**Crystals of the Cu3Au type, calculated formation energy and mean nearest-neighbour distance**

This table covers 12 crystals of the Cu3Au type. Listed are formation energy and mean nearest-neighbour distance, calculated at the SevenNet-0 level with SevenNet 0.13.0.

```
crystal	formation energy (eV/atom)	mean nearest-neighbour distance (Å)
TiNi3	-0.48	2.5505
Al3Cu	-0.03	2.7695
TiPd3	-0.65	2.7799
Al3Mo	-0.32	2.7896
TiPt3	-0.87	2.7952
HfRh3	-0.78	2.7967
MgAg3	-0.16	2.9501
LaPd3	-0.79	2.9932
TaCd3	0.29	3.0522
AlIn3	0.12	3.2878
LaPb3	-0.45	3.5191
SrPb3	-0.36	3.5642
```

The largest mean nearest-neighbour distance in the table belongs to SrPb3 at 3.5642 Å, the smallest to TiNi3 at 2.5505 Å. Knowing formation energy gives no clear indication of mean nearest-neighbour distance for these crystals. Going down the group gives a rising mean nearest-neighbour distance at every step: TiNi3 2.5505 Å, TiPd3 2.7799 Å, TiPt3 2.7952 Å.